For 7 crystals that contain aluminium we calculated the formation energy and volume per atom with r2SCAN, using the unnamed plane-wave code, and collected the results in the table below.

```
crystal          structure  formation energy (eV/atom)  volume per atom (Å³)
Al3Pd2               P-3m1                     -0.8128                15.893
AlSbO3    cubic perovskite                     -1.9764                10.335
NbAl5                 R-3c                     -0.2677                16.054
AlRu5                P-6m2                     -0.1307                13.560
Al3Pt2               P-3m1                     -1.0878                15.940
AlSb             rock salt                      0.0403                23.494
YSc2AlN4            I4/mmm                     -1.7608                11.611
```

Of the crystals listed, AlSb has the largest volume per atom (23.494 Å³) and AlSbO3 the smallest (10.335 Å³). Across the table, a larger volume per atom tends to go with a higher formation energy. Compare Al3Pt2 with AlRu5. Although Al3Pt2 has the larger volume per atom (15.940 Å³, against 13.560 Å³), its formation energy of -1.0878 eV/atom is lower than the -0.1307 eV/atom of AlRu5. NbAl5 and Al3Pt2 have nearly the same volume per atom (16.054 Å³ and 15.940 Å³) but clearly different formation energies: -0.2677 eV/atom and -1.0878 eV/atom.